What you see in the table are the band gap and ionisation energy of 8 films with (11-20) faces, calculated with revPBE+D3(BJ) using CP2K. The crystal structures were relaxed beforehand with PBEsol, and these calculations start from those structures.

```
crystal	crystal structure	film	band gap (eV)	ionisation energy (eV)
NaBiS2(11-20)	R-3m	8.0 Å	1.88	4.7
CdTe(11-20)	wurtzite	9.2 Å	1.96	5.3
MgO(11-20)	wurtzite	8.3 Å	3.02	5.3
GaAlAs2(11-20)	R3m	6.0 Å	0.28	5.1
Li2SnN2(11-20)	P-3m1	6.5 Å	0.80	4.2
GaIn3AsN3(11-20)	P3m1	3.6 Å	1.47	5.3
LaLuCO(11-20)	R3m	5.3 Å	0.23	2.3
ZnSiN2(11-20)	P3m1	7.6 Å	1.15	5.1
```

If you sort by ionisation energy, the band gap tends to climb along with it. It is a tendency, not a strict rule. GaAlAs2(11-20) and NaBiS2(11-20) go against the trend. GaAlAs2(11-20) has the higher ionisation energy of the two (5.1 eV versus 4.7 eV), but its band gap of 0.28 eV is smaller than the 1.88 eV we get for NaBiS2(11-20).